Below: volume per atom and density for 10 crystals that contain molybdenum, as calculated with PBE+D3(BJ) in GPAW.

\begin{tabular}{lrr}
\hline
crystal & volume per atom (Å³) & density (g/cm³) \\
\hline
Mo2SeS3 (P-3m1) & 17.830 & 5.70 \\
TiMoS4 (P-3m1) & 17.737 & 4.25 \\
W2Mo2Se3S5 (P3m1) & 18.199 & 7.28 \\
WMo3Se8 (Pm) & 20.104 & 7.60 \\
WMoTe3S (Pmn2\_1) & 22.539 & 8.53 \\
TiWMo2Se8 (P-6m2) & 19.996 & 7.30 \\
VMoSe4 (P2\_1/m) & 19.774 & 6.48 \\
TiMo3S8 (P-6m2) & 17.469 & 4.69 \\
WMoS4 (Pmma) & 17.340 & 6.51 \\
Pt2Mo2Te3Se5 (P3m1) & 21.347 & 8.81 \\
\hline
\end{tabular}

- The table showed a tendency for the density to be higher in crystals whose volume per atom was larger.
- One case ran the other way: Mo2SeS3, with the larger volume per atom (17.830 Å³ against 17.340 Å³ for WMoS4), had a density of 5.70 g/cm³, lower than the 6.51 g/cm³ of WMoS4.
- The density follows from the mean atomic mass and the volume per atom: divide the first, in u, by the second, in Å³, and multiply by 1.6605 to obtain g/cm³.
- Averaged over the 3 crystals that contain titanium, the density was 5.41 g/cm³, against 7.27 g/cm³ for the rest.
- The highest density in the table was found for Pt2Mo2Te3Se5, at 8.81 g/cm³. The lowest density was that of TiMoS4, at 4.25 g/cm³.

Whether every one of these crystals can actually be made was not settled by the calculations, and some are known only on paper.